# Elastic constant C13, bulk modulus and elastic constant C44 of crystals of space group P4/nmm: calculated values

In the table that follows, 15 crystals of space group P4/nmm are listed together with their elastic constant C13, bulk modulus and elastic constant C44. These values were not measured but calculated, with SevenNet-l3i5 in SevenNet 0.13.0.

| crystal | C13 (GPa) | bulk modulus (GPa) | C44 (GPa) |
|---|---|---|---|
| MnAlPb | 12 | 37.67 | 23.0 |
| SrAlP | 15 | 44.15 | 10.8 |
| LaZnSbO | 43 | 58.05 | 12.4 |
| ThAsTe | 52 | 67.18 | 27.0 |
| AgBiTeO | 49 | 67.33 | 14.6 |
| ZnPbPF | 50 | 67.55 | 5.1 |
| CdPtPb | 59 | 71.93 | 15.2 |
| ThTeO | 58 | 71.94 | 42.7 |
| LiZrSiAs | 53 | 88.69 | 49.8 |
| ZrAgSiAs | 78 | 108.93 | 35.8 |
| ThSeO | 85 | 113.49 | 44.9 |
| ThSO | 90 | 127.10 | 49.4 |
| ZnAlFe2Co4 | 162 | 173.05 | 102.9 |
| ZrTiC2 | 85 | 216.86 | 134.7 |
| NiIrGe | 201 | 254.68 | 17.4 |

The bulk modulus ranged from 37.67 GPa for MnAlPb to 254.68 GPa for NiIrGe. In most cases, a crystal with a higher elastic constant C13 than another also had a higher bulk modulus. This did not hold for CdPtPb and LiZrSiAs. The elastic constant C13 of CdPtPb was higher (59 GPa against 53 GPa), while its bulk modulus was lower (71.93 GPa against 88.69 GPa). The series ThSO 127.10 GPa, ThSeO 113.49 GPa, ThTeO 71.94 GPa showed a steady fall of the bulk modulus as one element was replaced by the next one down its group.